**Density of states near the Fermi level and net spin moment per atom of films with (100) faces that contain palladium**

The table below gives the density of states near the Fermi level and net spin moment per atom of 10 films with (100) faces that contain palladium. I calculated all values with PBEsol in VASP.

| crystal | crystal structure | film | DOS within 0.2 eV of the Fermi level (states/eV per atom) | net moment per atom (μB) |
|---|---|---|---|---|
| Fe2PdPt(100) | I4/mmm | 7.6 Å | 1.00 | 1.70 |
| Ni4Pd(100) | C2/m | 7.2 Å | 1.75 | 0.63 |
| Ni3PdPt(100) | – | 7 Å, Pt at the surface | 1.76 | 0.58 |
| Ni5Pd(100) | C2/m | 11.3 Å | 1.77 | 0.62 |
| FeNi2Pd2Pt(100) | C2 | 8.7 Å | 1.14 | 0.90 |
| Ni3Pd2(100) | – | 7 Å, Pd at the surface | 1.69 | 0.57 |
| Co6Pd(100) | C2/m | 7.8 Å | 1.26 | 1.56 |
| Co4Pd3(100) | – | 10 Å, Pd at the surface | 1.09 | 1.16 |
| Co3NiPd2(100) | – | 8 Å, Ni at the surface | 1.25 | 1.18 |
| FeCo2Pd2(100) | C2/m | 10.9 Å | 1.03 | 1.43 |

Fe2PdPt(100) has the largest net spin moment per atom in the table, at 1.70 μB, while Ni3Pd2(100) has the smallest, at 0.57 μB. As a tendency, the density of states near the Fermi level and the net spin moment per atom run in opposite directions: the crystals whose density of states near the Fermi level is higher mostly have a net spin moment per atom that is smaller. Co6Pd(100) does not fit this tendency: its density of states near the Fermi level is higher than that of Co4Pd3(100) (1.26 states/eV per atom against 1.09 states/eV per atom), yet its net spin moment per atom is larger (1.56 μB against 1.16 μB). Averaged over the 6 crystals that contain nickel, the net spin moment per atom is 0.75 μB. For the rest of the table, the mean is 1.46 μB.